### Table of Debye temperature, Poisson's ratio and Young's modulus for crystals that contain phosphorus

The Debye temperature, Poisson's ratio and Young's modulus given below were computed for 18 crystals that contain phosphorus at the PET-OMAD-S level, with UPET used for all runs.

| crystal | structure | elastic Debye temperature (K) | Poisson's ratio | Young's modulus (GPa) |
|---|---|---|---|---|
| Zn4Cd2Hg2P4BrCl3 | Fmm2 | 194.0 | 0.328 | 38.33 |
| In4Sb2AsP | Cm | 211.5 | 0.305 | 56.71 |
| In3SbAsP | Imm2 | 221.0 | 0.310 | 59.35 |
| In6SbAs2P3 | P-4m2 | 241.1 | 0.301 | 65.46 |
| Cd2AsP3 | C2 | 265.5 | 0.280 | 63.18 |
| In5AsP4 | Cm | 277.8 | 0.292 | 78.35 |
| AlGaIn4As2P4 | Cm | 297.7 | 0.291 | 80.88 |
| Sn4AsP3 | Pm-3m | 303.0 | 0.277 | 102.25 |
| Al3In3PN5 | P3m1 | 306.5 | 0.412 | 70.32 |
| Ga6Sb2AsP3 | P3m1 | 307.6 | 0.270 | 88.19 |
| Al3GaIn8P12 | P1 | 324.0 | 0.296 | 85.64 |
| AlGaIn2P4 | Cm | 342.4 | 0.291 | 90.56 |
| CaAsP2 | C2/m | 348.9 | 0.252 | 75.11 |
| LaSc3P4 | Pm-3m | 385.9 | 0.261 | 103.24 |
| GaP | zinc blende | 400.8 | 0.259 | 113.57 |
| AlGa3P4 | P3m1 | 416.6 | 0.266 | 109.96 |
| Ga3InB2P6 | P-4m2 | 458.9 | 0.266 | 137.42 |
| Al5GaPN5 | P3m1 | 708.1 | 0.278 | 216.62 |

On the whole, Debye temperature increases along with Young's modulus: where the Young's modulus is higher, the Debye temperature is usually higher too. Exceptions exist, such as Sn4AsP3 compared with CaAsP2. The Young's modulus of Sn4AsP3 (102.25 GPa) is higher than that of CaAsP2 (75.11 GPa), but its Debye temperature (303.0 K) is lower than 348.9 K. In terms of Young's modulus, Al5GaPN5 comes out on top with 216.62 GPa, and Zn4Cd2Hg2P4BrCl3 at the bottom with 38.33 GPa. The mean Young's modulus is 115.35 GPa for the 8 crystals that contain gallium and 71.23 GPa for all others in the table.